# Crystals of three elements and their calculated mean nearest-neighbour distances

UPET 0.3.1 calculations at the PET-MAD-S 1.6 level were carried out for 9 crystals of three elements, and the resulting mean nearest-neighbour distances are tabulated below. The mean atomic mass given in the table is derived from the formula, not from the calculations.

\begin{tabular}{lrrr}
\hline
crystal & structure & mean nearest-neighbour distance (Å) & mean atomic mass (u) \\
\hline
Cs2IBr & P4/mmm & 3.8381 & 118 \\
SrHfCl2 & P-3m1 & 2.8197 & 84 \\
SiGeSn2 & C222 & 2.7932 & 85 \\
ZrTaSi4 & F222 & 2.5946 & 64 \\
NbWSi4 & F222 & 2.5608 & 65 \\
Cd3Os4Si3 & C2/m & 2.5182 & 118 \\
Ga2CdS4 & I-4 & 2.3233 & 54 \\
SrHfO3 & I4/mcm & 2.1816 & 63 \\
WMo2O9 & Cmmm & 1.8960 & 43 \\
\hline
\end{tabular}

Crystals with a larger mean nearest-neighbour distance tend to have a higher mean atomic mass as well. This tendency is not followed by SrHfCl2 and Cd3Os4Si3. Although SrHfCl2 has the larger mean nearest-neighbour distance (2.8197 Å against 2.5182 Å), its mean atomic mass is lower (84 u against 118 u). The mean nearest-neighbour distance of NbWSi4 (2.5608 Å) is nearly the same as that of Cd3Os4Si3 (2.5182 Å), but the mean atomic mass differs clearly: 65 u against 118 u.